The distance to the site's neighbours and change in volume per atom in this table came from EAM calculations run in LAMMPS, one for each of the 9 point defects in crystals that contain tantalum.

| crystal | crystal structure | defect | mean distance to neighbours (Å) | change in volume (%) |
|---|---|---|---|---|
| Ta | bcc | 12.5% Mo | 2.8403 | −2.1 |
| TaW | Cmmm | Zr-doped, cell of 32 atoms | 2.8361 | 0.6 |
| TiTaMo6 | P4/mmm | Mg-doped, cell of 32 atoms | 2.7967 | 0.8 |
| TaWMo2 | P2/m | 12.5% Ti | 2.7703 | 0.2 |
| TaMo | Cmmm | 25% Fe | 2.7540 | −3.4 |
| Ta2Ni | I4/mcm | 6.25% Co | 2.5955 | 0.1 |
| Ta2Co | I4/mcm | 25% Fe, −1% biaxial strain in the (001) plane | 2.5941 | −0.1 |
| TaCo3 | Cu3Au type | 12.5% W | 2.5910 | −0.1 |
| TaCo6W | P-6m2 | 8.33% Ni | 2.5869 | 1.0 |

- Between change in volume per atom and distance to the site's neighbours we found no clear relation in this table.
- Of all the crystals, TaCo6W with 8.33% Ni had the largest change in volume per atom, 1.0 %, and TaMo with 25% Fe had the smallest change in volume per atom, −3.4 %.
- Among the 3 crystals that contain tungsten, the average change in volume per atom was 0.6 %, against −0.8 % among all the others.